### Table of maximum shift of a host atom and maximum gap near the Fermi level for point defects in crystals that contain tungsten

This entry recorded the maximum shift of a host atom and maximum gap near the Fermi level of 9 point defects in crystals that contain tungsten. All values were calculated at the r2SCAN level with the unnamed plane-wave code.

| crystal | crystal structure | defect | max. shift of a host atom (Å) | max. gap near the Fermi level (eV) |
|---|---|---|---|---|
| Cu2WP2Cl2 | – | Cl vacancy, sheet, cell of 27 atoms | 0.7 | 0.584 |
| SrW2O6 | C2/m | W vacancy, cell of 26 atoms | 0.5 | 3.955 |
| Ba2CaWO6 | I4/m | Ba-on-Ca antisite, cell of 40 atoms | 0.4 | 3.260 |
| MgZnW2O8 | P2 | W vacancy (site 2 of 2), cell of 23 atoms | 0.4 | 1.578 |
| Li2CuWMoO8 | P1 | Li vacancy (site 2 of 2), cell of 25 atoms | 0.3 | 1.237 |
| Sr2MgWO6 | I4/m | W-on-Mg antisite, cell of 40 atoms | 0.1 | 2.361 |
| WTeSe | – | W-on-Te antisite, sheet, cell of 36 atoms | 0.2 | 0.590 |
| WO3 | P4/nmm | O vacancy (next to 1 W), cell of 31 atoms | 0.4 | 1.110 |
| NiWO4 | P2/c | Ni vacancy, cell of 23 atoms | 0.1 | 1.372 |

Between the maximum gap near the Fermi level and the maximum shift of a host atom, the table revealed no consistent tendency. With a maximum gap near the Fermi level of 0.584 eV, the Cl vacancy in Cu2WP2Cl2 was close to the W-on-Te antisite in WTeSe (0.590 eV), but its maximum shift of a host atom of 0.7 Å differed clearly from the 0.2 Å of the W-on-Te antisite in WTeSe.